# The mean nearest-neighbour distance and elastic constant C12 of crystals that contain tungsten

Listed below are 8 crystals that contain tungsten with their mean nearest-neighbour distance and elastic constant C12, each worked out in VASP with rVV10.

| crystal | structure | mean nearest-neighbour distance (Å) | C12 (GPa) |
|---|---|---|---|
| WMoSe4 | P-6m2 | 2.577 | 39.5 |
| W3MoSe8 | P-6m2 | 2.578 | 40.1 |
| WMoTe4 | P-6m2 | 2.772 | 28.6 |
| WTeSe | P6_3mc | 2.652 | 30.0 |
| WSe2 | P6_3/mmc | 2.580 | 37.6 |
| WMoS4 | P-6m2 | 2.440 | 54.0 |
| WTe2 | R3m | 2.774 | 26.6 |
| W3MoTe8 | P-6m2 | 2.773 | 28.9 |

A larger mean nearest-neighbour distance mostly goes with a lower elastic constant C12 in this table, although the trend is not strict. Not every crystal fits, though. W3MoSe8 has a larger mean nearest-neighbour distance than WMoSe4 (2.578 Å against 2.577 Å), yet a higher elastic constant C12 (40.1 GPa against 39.5 GPa). Of all the crystals in the table, WMoS4 has the highest elastic constant C12 at 54.0 GPa, while WTe2 has the lowest elastic constant C12 at 26.6 GPa.